### Table of ionisation energy and minimum direct gap for films that contain scandium

For 9 films that contain scandium, ionisation energy and minimum direct gap were calculated with r2SCAN in VASP and are tabulated below. Relaxation of the structures was done earlier with PBEsol.

| crystal | crystal structure | film | ionisation energy (eV) | minimum direct gap (eV) |
|---|---|---|---|---|
| ScInN2(110) | P4/mmm | 6.8 Å | 3.83 | 0.8 |
| Sc3AlN4(100) | I4/mmm | 6.6 Å | 3.73 | 1.0 |
| Sc2GaN3(010) | Immm | 8.9 Å | 4.16 | 1.4 |
| Sc2AlN3(100) | C2/m | 9.2 Å | 4.21 | 1.5 |
| YScIn2N4(11-20) | – | 7 Å, Y at the surface | 4.25 | 1.5 |
| YScAlN3(11-20) | P3m1 | 6.4 Å | 3.45 | 1.8 |
| Sc2TeSeO(11-20) | R3m | 3.7 Å | 5.83 | 1.8 |
| La2ScAlO6(11-20) | R-3 | 8.3 Å | 6.11 | 4.2 |
| Y2ScAlO6(11-20) | – | 8 Å, O at the surface | 6.31 | 4.3 |

Y2ScAlO6(11-20) shows the highest ionisation energy here (6.31 eV), while YScAlN3(11-20) shows the lowest (3.45 eV). A higher ionisation energy mostly goes with a larger minimum direct gap. One case against the tendency is Sc2GaN3(010) versus YScAlN3(11-20): ionisation energy 4.16 eV against 3.45 eV, but minimum direct gap 1.4 eV against 1.8 eV, so the minimum direct gap of Sc2GaN3(010) is smaller.